# Crystals of space group I4/mmm: volume per atom and density of states near the Fermi level

The table lists the volume per atom and density of states near the Fermi level of 10 crystals of space group I4/mmm, as calculated with WC in SIESTA. Unlike the other columns, the mean atomic mass follows directly from the formula.

\begin{tabular}{lrrr}
\hline
crystal & mean atomic mass (u) & volume per atom (Å³) & DOS within 0.2 eV of the Fermi level (states/eV per atom) \\
\hline
Mg & 24.3 & 22.5 & 0.421 \\
V2O5 & 26.0 & 15.3 & 0.299 \\
TiAl4Cu & 36.6 & 18.4 & 0.941 \\
Al4CuW & 59.2 & 17.7 & 0.146 \\
CoGe2 & 68.1 & 14.1 & 0.622 \\
WSi2 & 80.0 & 13.5 & 0.084 \\
YRu2Ge2 & 87.3 & 17.6 & 0.578 \\
AgPd3 & 106.8 & 15.1 & 1.400 \\
SrCd4 & 107.5 & 25.8 & 0.497 \\
LiAu3 & 149.5 & 16.2 & 0.224 \\
\hline
\end{tabular}

The density of states near the Fermi level of AgPd3, 1.400 states/eV per atom, is the highest value in the table. At the other end, 0.084 states/eV per atom is obtained for WSi2. No clear relation between volume per atom and density of states near the Fermi level is seen in this table. V2O5 and AgPd3 have nearly the same volume per atom (15.3 Å³ and 15.1 Å³) but clearly different density of states near the Fermi level values (0.299 states/eV per atom and 1.400 states/eV per atom).